The table lists the density of states near the Fermi level and volume per atom of 9 crystals that contain arsenic. All values were calculated with vdW-DF-cx in SIESTA.

```
crystal     structure  DOS within 0.2 eV of the Fermi level (states/eV per atom)  volume per atom (Å³)
RbSr3AsSe2     P4/mmm                                                        0.2                  35.9
In5Sb3As2         R3m                                                        0.0                  33.0
VGaAs2I2           Cm                                                        0.5                  26.4
AsTe3H            R-3                                                        0.5                  23.9
GaInAs2          R-3m                                                        0.6                  21.4
NiAgAsCl          R3m                                                        0.7                  17.7
AlGaAsN          P3m1                                                        0.1                  17.0
Cu2AsF          P-4m2                                                        0.2                  15.0
As2SeO2        I4/mmm                                                        0.1                  14.7
```

No clear link between the density of states near the Fermi level and the volume per atom appears in this table. No crystal in the table has a volume per atom above that of RbSr3AsSe2, which is 35.9 Å³. None has a volume per atom below that of As2SeO2, which is 14.7 Å³. Calculations of this kind do not show whether these crystals can be made. Some of them exist only on paper.